Calculated values of formation energy, density and mean nearest-neighbour distance for 14 crystals that contain niobium follow. Method: SevenNet-0. Program: SevenNet. Mean atomic masses follow from the formulas, not from the calculations.

```
crystal	formation energy (eV/atom)	density (g/cm³)	mean nearest-neighbour distance (Å)	mean atomic mass (u)
LiNb2HO6 (R3)	-2.1269	4.8	1.7534	29.0
KLiNb2O6 (R3)	-2.4496	4.1	2.0017	32.8
YNbO4 (P2/c)	-3.1259	5.4	1.9927	41.0
K3TaNb2O9 (P4mm)	-2.5514	5.2	2.1239	41.9
SrNbO3 (Pnma)	-2.7954	5.6	2.1744	45.7
NaSrHfNbO6 (F-43m)	-2.9230	5.8	2.1898	47.8
ErNbO4 (I-4m2)	-3.0607	6.0	2.0354	54.0
TaNbAl6 (C2/m)	-0.3695	5.6	2.7236	54.5
HfTa2NbO8 (Pmmm)	-2.7990	8.5	2.0440	63.4
TaNbCo3Ru3 (P-4m2)	-0.1293	11.5	2.6462	94.2
NbMo (CsCl type)	-0.2205	9.2	2.8068	94.4
Nb4WMo5 (P4/mmm)	-0.1784	10.2	2.7889	103.5
Ti2Ta2NbRu5 (P4/mmm)	-0.5113	11.3	2.7090	105.6
Nb2Au3 (I4/mmm)	-0.1579	14.4	2.9196	155.3
```

- Of these crystals, Nb2Au3 has the largest mean nearest-neighbour distance, at 2.9196 Å, and LiNb2HO6 the smallest mean nearest-neighbour distance, at 1.7534 Å.
- As a rule, the mean atomic mass is higher where the mean nearest-neighbour distance is larger.
- NaSrHfNbO6 and HfTa2NbO8 run against the tendency. NaSrHfNbO6 has the larger mean nearest-neighbour distance, 2.1898 Å against 2.0440 Å, yet the lower mean atomic mass, 47.8 u against 63.4 u.
- Another exception concerns K3TaNb2O9, whose mean nearest-neighbour distance of 2.1239 Å is larger than the 2.0354 Å of ErNbO4, but whose mean atomic mass of 41.9 u is lower than the 54.0 u of ErNbO4.
- With almost equal mean nearest-neighbour distance, 2.7236 Å for TaNbAl6 and 2.7090 Å for Ti2Ta2NbRu5, the two differ clearly in mean atomic mass: 54.5 u against 105.6 u.